Results for crystals that contain nickel: formation energy, density of states at the Fermi level and volume per atom

The table lists the formation energy, density of states at the Fermi level and volume per atom of 7 crystals that contain nickel, calculated with PBEsol in the unnamed code. Mean atomic masses come directly from the formulas, not from the calculations.

```
crystal	mean atomic mass (u)	formation energy (eV/atom)	DOS at the Fermi level (states/eV per atom)	volume per atom (Å³)
CoNi3Si4 (Pm)	43	-0.612	0.250	11.709
NiPdPt2Si4 (Pm)	83	-0.672	0.264	14.058
Ni2SiGe (Pmc2_1)	55	-0.464	0.281	12.457
CoNiPt2Si4 (Pm)	78	-0.698	0.291	13.233
ZnGa2Ni (P-3m1)	66	-0.157	0.498	15.462
Mg2Ni4RhRuC2 (I4/mmm)	51	-0.180	0.596	11.444
Co4Ni4CN (P4/mmm)	50	0.173	1.563	10.016
```

The formation energy is highest for Co4Ni4CN and lowest for CoNiPt2Si4, with values of 0.173 eV/atom and -0.698 eV/atom. The density of states at the Fermi level mostly follows the formation energy. A crystal whose formation energy is higher usually also has a higher density of states at the Fermi level. Compare CoNi3Si4 and CoNiPt2Si4: the formation energy of CoNi3Si4 is higher (-0.612 eV/atom against -0.698 eV/atom), while its density of states at the Fermi level of 0.250 states/eV per atom is lower than the 0.291 states/eV per atom of CoNiPt2Si4. The mean formation energy is -0.612 eV/atom for the 4 crystals that contain silicon and -0.055 eV/atom for all others.